Calculated values of effective hole mass and minimum direct gap for crystals that contain oxygen

Calculations with AM05, carried out in Quantum ESPRESSO, gave the effective hole mass and minimum direct gap of 12 crystals that contain oxygen shown in the table. These calculations were performed on structures previously relaxed with PBEsol. The mean atomic mass column was determined from the composition alone and did not depend on the calculations.

| crystal | structure | hole mass (mₑ) | minimum direct gap (eV) | mean atomic mass (u) |
|---|---|---|---|---|
| CuRhO2 | R-3m | 1.95 | 0.99 | 49.61 |
| HfO2 | Pca2_1 | 1.92 | 4.68 | 70.16 |
| GeC3O8 | C2 | 2.06 | 4.20 | 19.72 |
| TiHgO3 | R-3c | 3.55 | 1.39 | 59.29 |
| NaLaO2 | R-3m | 1.25 | 4.42 | 48.47 |
| Hf2GeO6 | C2 | 4.23 | 4.37 | 58.40 |
| GaInO3 | R3c | 1.53 | 1.74 | 46.51 |
| CaCO3 | R-3c | 2.46 | 5.12 | 20.02 |
| LaY3O6 | P3m1 | 1.10 | 4.33 | 50.16 |
| Si3GeO8 | C2 | 2.38 | 4.84 | 23.74 |
| NaScO2 | R-3m | 0.97 | 4.73 | 24.99 |
| YAlO3 | Imma | 0.99 | 4.38 | 32.78 |

With 4.23 mₑ, Hf2GeO6 showed the largest effective hole mass of all entries. At the other end, the effective hole mass of NaScO2 was 0.97 mₑ. Within this table, the effective hole mass could not be predicted from the mean atomic mass. Averaged over the 3 crystals that contain germanium, the effective hole mass was 2.89 mₑ, whereas the average over the rest was 1.75 mₑ.